For 11 crystals that contain cadmium I computed minimum direct gap and formation energy at the r2SCAN level in VASP. The table gives the values.

| crystal | structure | minimum direct gap (eV) | formation energy (eV/atom) |
|---|---|---|---|
| Cd4CBr4 | I4/mmm | 0.697 | -0.284 |
| ZnCdHgS3 | P3m1 | 0.894 | -0.622 |
| CdSnSe2 | P-4m2 | 0.917 | -0.393 |
| Cd5Se4S | Imm2 | 1.079 | -0.758 |
| CdCo2O4 | Pmmn | 1.181 | -1.330 |
| Cd4SeS3 | Pm | 1.380 | -0.782 |
| CdZnS2 | R3m | 1.815 | -0.854 |
| MgCd5SeS5 | P31m | 1.835 | -0.925 |
| CdMoSiO6 | P312 | 2.463 | -2.174 |
| HfCdMoO6 | P312 | 2.707 | -2.496 |
| CaCdC2O6 | R-3 | 4.975 | -1.991 |

Sorting by minimum direct gap shows a tendency: the crystals with a larger minimum direct gap mostly have a lower formation energy. CdZnS2 and CdCo2O4 are an exception. CdZnS2 has the larger minimum direct gap (1.815 eV against 1.181 eV). Yet its formation energy is higher, at -0.854 eV/atom against -1.330 eV/atom. The largest value of formation energy in this set, -0.284 eV/atom, is that of Cd4CBr4. The smallest, -2.496 eV/atom, is that of HfCdMoO6. For the 4 crystals that contain oxygen, the formation energy averages -1.998 eV/atom. For all other crystals in the table it averages -0.660 eV/atom.